## Density, lattice parameter a and Young's modulus of crystals with the cubic perovskite structure

Let us work through a set of 12 crystals with the cubic perovskite structure. Their density, lattice parameter a and Young's modulus were calculated with UPET 0.3.1 at the PET-OMAD-S level and are listed below.

<table>
<tr><th>crystal</th><th>density (g/cm³)</th><th>a (Å)</th><th>Young's modulus (GPa)</th></tr>
<tr><td>CaTiO3</td><td>3.99</td><td>3.8397</td><td>269</td></tr>
<tr><td>RbGeI3</td><td>4.56</td><td>5.8106</td><td>30</td></tr>
<tr><td>TlPbBr3</td><td>5.52</td><td>5.8096</td><td>16</td></tr>
<tr><td>TlPbI3</td><td>5.60</td><td>6.1717</td><td>14</td></tr>
<tr><td>CsCdF3</td><td>5.64</td><td>4.4644</td><td>68</td></tr>
<tr><td>LaGaSe3</td><td>6.06</td><td>4.9597</td><td>69</td></tr>
<tr><td>BaNbO3</td><td>6.80</td><td>4.0796</td><td>234</td></tr>
<tr><td>PbZrO3</td><td>8.11</td><td>4.1396</td><td>197</td></tr>
<tr><td>BaPbO3</td><td>8.22</td><td>4.2958</td><td>154</td></tr>
<tr><td>PbTiO3</td><td>8.36</td><td>3.9199</td><td>234</td></tr>
<tr><td>NbPbO3</td><td>8.74</td><td>4.0446</td><td>155</td></tr>
<tr><td>SnPbO3</td><td>9.18</td><td>4.0738</td><td>207</td></tr>
</table>

The highest Young's modulus in the table belongs to CaTiO3 (269 GPa). The lowest belongs to TlPbI3 (14 GPa). Now compare Young's modulus with lattice parameter a. On the whole, the crystals with a higher Young's modulus are the ones whose lattice parameter a is smaller. A departure from this is found for BaNbO3 and NbPbO3. Although the Young's modulus of BaNbO3 is higher (234 GPa versus 155 GPa), its lattice parameter a is larger (4.0796 Å versus 4.0446 Å). Splitting the table helps here. The 7 crystals that contain oxygen average 207 GPa in Young's modulus, while the rest average 39 GPa.